For this exercise I calculated the band gaps of 7 crystals of space group P6_3mc with PBEsol, running GPAW with local orbitals, and collected the results in the table below. Before these calculations, I relaxed the crystal structures with a different method, r2SCAN. The mean atomic mass in the table is not a result of the calculations. It follows from the formula alone.

| crystal | mean atomic mass (u) | band gap (eV) |
|---|---|---|
| HgS | 116.33 | 0.0 |
| ScAuGe | 104.85 | 0.0 |
| YTeCl | 83.99 | 1.6 |
| CdS | 72.23 | 1.0 |
| ZnS | 48.72 | 2.0 |
| MgS | 28.18 | 3.2 |
| SiC | 20.05 | 2.2 |

A higher mean atomic mass tends to come with a smaller band gap here, although the pattern is not strict. Compare YTeCl with CdS: with mean atomic mass values of 83.99 u and 72.23 u, the mean atomic mass of YTeCl is higher. Its band gap, however, is larger, at 1.6 eV against 1.0 eV. Along ZnS 2.0 eV, CdS 1.0 eV, HgS 0.0 eV only one element is replaced, each time by the next one down the same group, and the band gap goes down every time.